# The formation energy, band gap, lattice parameter c and density of crystals of space group Amm2 that contain zinc

Calculations with PBE, run in SIESTA, supply the formation energy, band gap, lattice parameter c and density of the 7 crystals of space group Amm2 that contain zinc in the table.

| crystal | formation energy (eV/atom) | band gap (eV) | c (Å) | density (g/cm³) |
|---|---|---|---|---|
| BaCaLi2Zn2 | −0.09 | 0.00 | 10.36 | 3.641 |
| BaCaMg2Zn2 | −0.13 | 0.00 | 10.46 | 3.807 |
| CaZn3O4 | −1.77 | 1.38 | 8.35 | 4.370 |
| MgZn3O4 | −1.74 | 1.43 | 7.92 | 4.568 |
| Zn4Se3O | −0.74 | 0.00 | 8.88 | 5.116 |
| Zn4SeO3 | −1.19 | 0.00 | 8.81 | 5.377 |
| Zn3CdO4 | −1.31 | 0.49 | 8.39 | 5.479 |

The table shows a tendency for the formation energy to increase along with the lattice parameter c. Compare BaCaMg2Zn2 with BaCaLi2Zn2: the lattice parameter c of BaCaMg2Zn2, 10.46 Å, exceeds that of BaCaLi2Zn2, 10.36 Å, yet the formation energy of BaCaMg2Zn2, −0.13 eV/atom, is lower than the −0.09 eV/atom of BaCaLi2Zn2. A mean lattice parameter c of 9.72 Å characterizes the 3 crystals that contain calcium, while the remaining crystals average 8.50 Å.

As a rule, PBE overestimates volumes slightly and therefore underestimates densities slightly.